**Mean nearest-neighbour distance and surface energy of films that contain fluorine**

For each of 11 films that contain fluorine the table gives mean nearest-neighbour distance and surface energy from PET-OMat-S calculations run in UPET.

```
crystal       crystal structure    film  mean nearest-neighbour distance (Å)  surface energy (J/m²)
SrAgSF(100)              P4/nmm   4.0 Å                                 2.47                   0.51
AlFeF5(100)                Immm   9.0 Å                                 1.83                   0.68
SrBrF(100)               P4/nmm  10.4 Å                                 2.70                   0.40
MgF2(110)                rutile   9.8 Å                                 1.97                   0.65
CoF3(10-10)                R-3c   5.9 Å                                 1.80                   0.33
FeNiF4(010)                Cmmm  10.1 Å                                 2.01                   0.61
BaCdSbF(100)             P4/nmm   9.1 Å                                 2.73                   0.45
PbF2(111)              fluorite   6.8 Å                                 2.45                   0.19
YOF(100)                 P4/nmm   9.5 Å                                 2.25                   1.01
LuF3(11-20)               P-3m1   3.9 Å                                 2.13                   0.16
SrZnPF(100)              P4/nmm   8.1 Å                                 2.40                   0.66
```

Here the mean nearest-neighbour distance gives no clear indication of the surface energy. For AlFeF5(100), the mean nearest-neighbour distance is 1.83 Å and the surface energy is 0.68 J/m². For CoF3(10-10), they are 1.80 Å and 0.33 J/m². The mean nearest-neighbour distances nearly agree, while the surface energies do not. No crystal in the table exceeds BaCdSbF(100) in mean nearest-neighbour distance (2.73 Å), and none falls below CoF3(10-10) (1.80 Å).